Calculated basal-plane Drude plasma energy and density of states near the Fermi level of crystals of space group I4/mmm

Values of basal-plane Drude plasma energy and density of states near the Fermi level are given for 6 crystals of space group I4/mmm. All were obtained from PBE calculations performed with VASP 6.6.1.

| crystal | basal-plane Drude plasma energy (eV) | DOS within 0.2 eV of the Fermi level (states/eV per atom) |
|---|---|---|
| NaGa4 | 6.250 | 0.3 |
| YRu2P2 | 3.575 | 0.4 |
| ScCo2Si2 | 3.295 | 0.5 |
| TiAl2W | 3.903 | 0.5 |
| YCo2Si2 | 3.359 | 0.6 |
| LaCo2Si2 | 3.184 | 0.8 |

The basal-plane Drude plasma energy ranges from 3.184 eV for LaCo2Si2 to 6.250 eV for NaGa4. Crystals with a higher basal-plane Drude plasma energy generally have a lower density of states near the Fermi level. Although TiAl2W has a higher basal-plane Drude plasma energy than YRu2P2 (3.903 eV and 3.575 eV), its density of states near the Fermi level of 0.5 states/eV per atom is higher than the 0.4 states/eV per atom of YRu2P2. For ScCo2Si2 3.295 eV, YCo2Si2 3.359 eV, LaCo2Si2 3.184 eV, which differ only in one element taken from successive periods of the same group, the basal-plane Drude plasma energy varies without a steady trend.